For 14 crystals of three elements, density and volume per atom were calculated with revPBE+D3(BJ), using VASP. The results are collected below. Mean atomic mass follows from the formula alone and is not a result of the calculations.

| crystal | structure | density (g/cm³) | mean atomic mass (u) | volume per atom (Å³) |
|---|---|---|---|---|
| CsSnI3 | cubic perovskite | 4.43 | 126.5 | 47.45 |
| GaIr3Si2 | P6/mmm | 12.45 | 117.1 | 15.62 |
| Ge2Sb2Te5 | P-3m1 | 6.70 | 114.1 | 28.27 |
| Pd3PbC | Pm-3m | 11.93 | 107.7 | 14.99 |
| BiClO | P4/nmm | 7.81 | 86.8 | 18.45 |
| Sr3SnO | Pm-3m | 4.93 | 79.5 | 26.76 |
| SrCu2As2 | I4/mmm | 6.69 | 72.9 | 18.09 |
| CoPtO2 | R-3m | 11.58 | 71.5 | 10.26 |
| PbTiO3 | cubic perovskite | 8.23 | 60.6 | 12.23 |
| KTaO3 | cubic perovskite | 6.90 | 53.6 | 12.90 |
| BaTiO3 | cubic perovskite | 6.02 | 46.6 | 12.86 |
| BaTiO3 | P4mm | 5.92 | 46.6 | 13.08 |
| HfSiO4 | I4_1/amd | 6.93 | 45.1 | 10.80 |
| Li2FeS2 | P-3m1 | 3.15 | 26.8 | 14.09 |

Volume per atom and mean atomic mass mostly change together, with larger volumes per atom going along with higher mean atomic masses. Li2FeS2 and CoPtO2 go against this. Li2FeS2 has the larger volume per atom (14.09 Å³ against 10.26 Å³), yet its mean atomic mass, 26.8 u, is lower than that of CoPtO2, 71.5 u. The largest volume per atom belongs to CsSnI3 with 47.45 Å³, the smallest volume per atom to CoPtO2 with 10.26 Å³.